### Shear modulus, bulk modulus and static permittivity of crystals that contain indium

The table lists shear modulus, bulk modulus and static permittivity for 9 crystals that contain indium, all calculated at the LDA level with VASP. Not all of these crystals are known to be makeable. The calculations do not tell, and some exist only on paper.

| crystal | structure | shear modulus (GPa) | bulk modulus (GPa) | static relative permittivity |
|---|---|---|---|---|
| AlInO3 | R32 | 95.7 | 216 | 12.4 |
| ScInO3 | R3c | 73.5 | 189 | 15.6 |
| ScInN2 | Pmmn | 120.8 | 208 | 39.9 |
| Al3InN4 | Pm-3m | 176.9 | 248 | 41.1 |
| ScInSi2O7 | C2 | 69.3 | 174 | 9.6 |
| Sc2AlInN4 | P2/m | 137.4 | 226 | 47.8 |
| AlIn3O6 | R3 | 81.9 | 192 | 12.3 |
| Al2InP3 | P3m1 | 41.6 | 83 | 11.4 |
| ScZnInO4 | R3m | 56.0 | 169 | 13.1 |

The static permittivity ranges from 9.6 for ScInSi2O7 to 47.8 for Sc2AlInN4. The static permittivity mostly follows the shear modulus: the higher the one, the higher the other, with some exceptions. Not every pair fits. AlInO3 has 95.7 GPa for the shear modulus and ScInO3 has 73.5 GPa, but the static permittivity of AlInO3 (12.4) is lower than that of ScInO3 (15.6). Averaged over the 3 crystals that contain nitrogen, the static permittivity is 42.9, against 12.4 for the rest.